For 19 point defects in crystals that contain sulfur, the defect formation energy and density of states near the Fermi level were calculated with PBE+D3(BJ), using GPAW. The table collects the results.

```
crystal     crystal structure                                                                       defect  defect formation energy (eV)  DOS within 0.4 eV of the Fermi level (states/eV per atom)
NbSeS                   P-6m2                                  Nb vacancy (next to 6 Se), cell of 23 atoms                          4.34                                                      0.578
TaNbS4               P6_3/mmc                                   S vacancy (next to 3 Nb), cell of 35 atoms                          2.47                                                      0.549
TaWSeS3                  P3m1                                            S-on-W antisite, cell of 24 atoms                          5.31                                                      0.514
TiMoSe2S2                P3m1                                          Ti-on-Mo antisite, cell of 24 atoms                         -0.40                                                      0.504
TaMoS4                  P-6m2                                          Ta-on-Mo antisite, cell of 24 atoms                         -0.56                                                      0.449
TaMoSeS3                 P3m1                                    S vacancy (site 2 of 3), cell of 23 atoms                          3.56                                                      0.424
NbWS4                   P-6m2                                    S vacancy (next to 3 W), cell of 23 atoms                          3.82                                                      0.421
VWS4                    P-6m2                                            S-on-W antisite, cell of 24 atoms                          5.69                                                      0.420
NbVW2S8                  P3m1                              S-on-W antisite (site 2 of 2), cell of 36 atoms                          5.44                                                      0.378
PtTeS                    P3m1                                                 Pt vacancy, cell of 26 atoms                          1.92                                                      0.362
TaMoSe2S2                P3m1                            Se-on-S antisite (next to 3 Mo), cell of 24 atoms                          0.41                                                      0.360
TiPt2Se4S2               P3m1                   Ti-on-Pt antisite (next to 3 S and 3 Se), cell of 36 atoms                         -1.70                                                      0.350
TaWSe2S2                 P3m1                             S-on-Se antisite (next to 3 W), cell of 24 atoms                         -0.52                                                      0.348
NbWSeS3                  P3m1  Nb-on-Se antisite, +2% biaxial strain in the (0001) plane, cell of 24 atoms                          2.61                                                      0.315
TaNbPdS6                   Cm                                    S vacancy (site 2 of 6), cell of 26 atoms                          2.77                                                      0.276
ReMo3Te4S4                 Pm                                   Te vacancy (site 2 of 4), cell of 23 atoms                          1.96                                                      0.241
NbW2MoS8                 P3m1                                    W vacancy (site 1 of 2), cell of 35 atoms                          6.04                                                      0.241
TaMo3Te2S6              P-6m2                                    S vacancy (site 2 of 3), cell of 35 atoms                          3.30                                                      0.214
NbW3SeS7                 P3m1                                    S vacancy (site 5 of 7), cell of 35 atoms                          3.67                                                      0.212
```

The highest density of states near the Fermi level belongs to the Nb vacancy in NbSeS (0.578 states/eV per atom), the lowest density of states near the Fermi level to the S vacancy in NbW3SeS7 (0.212 states/eV per atom). Knowing the defect formation energy of a crystal here says little about its density of states near the Fermi level. Averaged over the 3 crystals that contain tellurium, the density of states near the Fermi level is 0.272 states/eV per atom. For the remaining crystals it is 0.396 states/eV per atom.

The defects are neutral, and their energies refer to atoms exchanged with the pure elements.